**Calculated mean nearest-neighbour distance and density of crystals that contain barium**

The mean nearest-neighbour distance and density of 14 crystals that contain barium were calculated with LDA+U in VASP, and the results are collected in the following table. Of the quantities in the table, the mean atomic mass alone is fixed by the formula and is not a calculated result.

| crystal | structure | mean nearest-neighbour distance (Å) | density (g/cm³) | mean atomic mass (u) |
|---|---|---|---|---|
| BaSrTi2O6 | P4/mmm | 2.1154 | 5.72 | 42 |
| BaSrMn2O6 | P-6m2 | 2.0645 | 5.67 | 43 |
| BaTiO3 | cubic perovskite | 2.1496 | 6.19 | 47 |
| BaMnO3 | P6_3/mmc | 2.0801 | 6.03 | 48 |
| BaSrZr2O6 | P4/mmm | 2.2264 | 5.95 | 50 |
| BaTi2PbO6 | P4/mmm | 2.1293 | 7.24 | 54 |
| BaZrO3 | cubic perovskite | 2.2527 | 6.38 | 55 |
| Ba2HfTiO6 | P4/mmm | 2.1697 | 7.46 | 60 |
| BaSnO3 | cubic perovskite | 2.2227 | 7.30 | 61 |
| BaZr2PbO6 | P4/mmm | 2.2347 | 7.30 | 62 |
| BaSrHf2O6 | P4/mmm | 2.2062 | 8.23 | 68 |
| BaSn2PbO6 | P4/mmm | 2.1976 | 8.35 | 68 |
| BaPbO3 | cubic perovskite | 2.3162 | 8.33 | 79 |
| BaHf2PbO6 | P4/mmm | 2.2148 | 9.60 | 80 |

A larger mean nearest-neighbour distance is, for most entries, accompanied by a higher mean atomic mass. Compared with BaSrHf2O6, BaZrO3 combines a larger mean nearest-neighbour distance (2.2527 Å versus 2.2062 Å) with a lower mean atomic mass (55 u versus 68 u), contrary to the tendency stated above. The largest mean nearest-neighbour distance in the table belongs to BaPbO3 (2.3162 Å), the smallest mean nearest-neighbour distance to BaSrMn2O6 (2.0645 Å).